# Comparing mean nearest-neighbour distance and surface energy across films that contain palladium

We calculated the mean nearest-neighbour distance and surface energy of 11 films that contain palladium with MACE-MPA-0. The calculations were run in MACE. The results are in the table.

```
crystal         crystal structure    film  mean nearest-neighbour distance (Å)  surface energy (J/m²)
AuPdSn8(010)                 C222  17.7 Å                                 2.82                    0.3
AuPd(110)               CsCl type   6.8 Å                                 2.79                    1.1
Pd2BiSb(11-20)              P-6m2   8.4 Å                                 2.72                    0.7
NiPdBi2(11-20)              P-3m1   8.4 Å                                 2.67                    0.7
LaPd2As2(100)              I4/mmm   6.5 Å                                 2.64                    1.0
Ni5Pd(001)                   P2/m  18.3 Å                                 2.49                    2.4
NiPdGe(100)                P4/nmm   3.6 Å                                 2.44                    1.4
Co2Pd(11-20)            CdI2 type   5.3 Å                                 2.42                    1.8
CoNi3Pd2(010)                Amm2   3.7 Å                                 2.40                    1.8
Co6Pd(100)                   C2/m   7.8 Å                                 2.39                    2.5
NiPdSi4(11-20)               R-3m   7.9 Å                                 2.36                    1.1
```

The mean nearest-neighbour distance is largest for AuPdSn8(010), at 2.82 Å. It is smallest for NiPdSi4(11-20), at 2.36 Å. There is a trend in the table. Crystals with a larger mean nearest-neighbour distance tend to have a lower surface energy. The trend does not hold for Ni5Pd(001) and NiPdSi4(11-20). Ni5Pd(001) has a mean nearest-neighbour distance of 2.49 Å and NiPdSi4(11-20) one of 2.36 Å. Still, the surface energy of Ni5Pd(001) is higher: 2.4 J/m² against 1.1 J/m².